Computed band gaps of crystals that contain mercury

We calculated band gaps for 10 crystals that contain mercury. The runs used HSEsol in VASP. Results are in the table. The crystal structures were relaxed beforehand with PBEsol. Unlike the other columns, mean atomic mass is not a calculated value. It is set by the formula.

```
crystal               mean atomic mass (u)  band gap (eV)
Hg3Bi2 (Pn-3m)                      203.95            0.0
Hg5Te4Se (Cm)                       159.23            0.0
HgTe (rock salt)                    164.09            0.0
Cd3Hg3Te2SeS3 (P31m)                114.11            0.2
Cu2HgSnTe4 (Fmm2)                   119.60            0.3
HgSnS2 (P-4m2)                       95.86            0.5
HgCdSe2 (P-4m2)                     117.74            0.5
ZnCdHgTe3 (P3m1)                    126.86            0.9
MgHgS2 (P-4m2)                       72.25            2.1
HgH2 (rutile)                        67.54            2.3
```

Sorting by band gap roughly reverses the order by mean atomic mass. A larger band gap mostly means a lower mean atomic mass. ZnCdHgTe3 and Cd3Hg3Te2SeS3 go against this. ZnCdHgTe3 has the larger band gap (0.9 eV against 0.2 eV), yet its mean atomic mass is higher: 126.86 u against 114.11 u. Grouped by whether they contain tellurium: mean band gap is 0.3 eV for the 5 that do and 1.1 eV for those that do not.